Crystals that contain zinc: volume per atom, Fermi velocity, maximum zone-centre phonon frequency without LO shift and band gap

Using LDA in GPAW 26.7.0, I worked out the volume per atom, Fermi velocity, maximum zone-centre phonon frequency without LO shift and band gap for 6 crystals that contain zinc, and these calculated values make up the table below.

| crystal | volume per atom (Å³) | mean Fermi velocity (×10⁵ m/s) | max. phonon at Γ, no LO shift (cm⁻¹) | band gap (eV) |
|---|---|---|---|---|
| ZnN (zinc blende) | 10.973 | 4.83 | 443.94 | 0.00 |
| VZn3 (Cu3Au type) | 12.767 | 3.84 | 288.18 | 0.00 |
| ZnNi (CsCl type) | 11.023 | 4.97 | 260.65 | 0.00 |
| ZnCu (CsCl type) | 11.837 | 13.74 | 216.74 | 0.00 |
| MgZnCd2 (Heusler) | 18.003 | 13.98 | 210.08 | 0.00 |
| ZnSe (rock salt) | 17.618 | 5.37 | 90.82 | 0.00 |

The volume per atom ranges from 10.973 Å³ for ZnN up to 18.003 Å³ for MgZnCd2. The data suggest that the maximum zone-centre phonon frequency without LO shift tends to decrease as the volume per atom increases, even if not every crystal follows this. VZn3 and ZnNi are a case where the tendency fails, since VZn3 has the larger volume per atom (12.767 Å³ compared with 11.023 Å³) but a maximum zone-centre phonon frequency without LO shift that is higher (288.18 cm⁻¹ compared with 260.65 cm⁻¹). ZnN (volume per atom 10.973 Å³) and ZnNi (volume per atom 11.023 Å³) are nearly identical in volume per atom but not in maximum zone-centre phonon frequency without LO shift, which is 443.94 cm⁻¹ and 260.65 cm⁻¹ respectively.